Each row holds one of 9 crystals of three elements. The columns give the Poisson's ratio and density, calculated with PBE in VASP.

```
crystal,Poisson's ratio,density (g/cm³)
Ca4S3O (Pm-3m),0.22,2.7
Ca3PF3 (Pm-3m),0.22,2.3
Si3SnO8 (P2/m),0.24,5.0
SiPbO3 (cubic perovskite),0.26,8.9
MgSnS2 (P4/mmm),0.26,3.9
Ga2In3P5 (I-4m2),0.26,4.4
GaIn4As5 (Imm2),0.27,5.3
NbCoRu2 (P4/mmm),0.30,10.6
LiCrRu2 (Heusler),0.34,8.8
```

The mean Poisson's ratio is 0.24 for the 3 crystals that contain oxygen. It is 0.28 for the remaining crystals. A higher Poisson's ratio tends to go with a higher density. The rule does not hold for every pair. MgSnS2 and Si3SnO8 form an exception. The Poisson's ratio of MgSnS2 is 0.26, against 0.24 for Si3SnO8. The density of MgSnS2 is 3.9 g/cm³, which is lower than the 5.0 g/cm³ of Si3SnO8.